## Band gaps, calculated for crystals of space group I-4m2

Calculated values of band gaps are given for 6 crystals of space group I-4m2. The calculations used HSE06 in PySCF 2.15.1. The crystal structures had been relaxed beforehand with r2SCAN. Unlike the other columns, the mean atomic mass comes from the formula alone.

| crystal | mean atomic mass (u) | band gap (eV) |
|---|---|---|
| GeSb2Te4 | 118.1 | 0.0 |
| GeSb2Te2Se2 | 104.2 | 0.0 |
| In3SbAs2 | 102.7 | 0.0 |
| Sc2GeTe2Se2 | 82.2 | 1.0 |
| Al3SbAs2 | 58.8 | 1.9 |
| Si2Sn | 58.3 | 0.9 |

Where the band gap is larger, the mean atomic mass is mostly lower. For Sc2GeTe2Se2 and Si2Sn the order is different: Sc2GeTe2Se2 has the larger band gap (1.0 eV versus 0.9 eV), while its mean atomic mass (82.2 u) is higher than that of Si2Sn (58.3 u).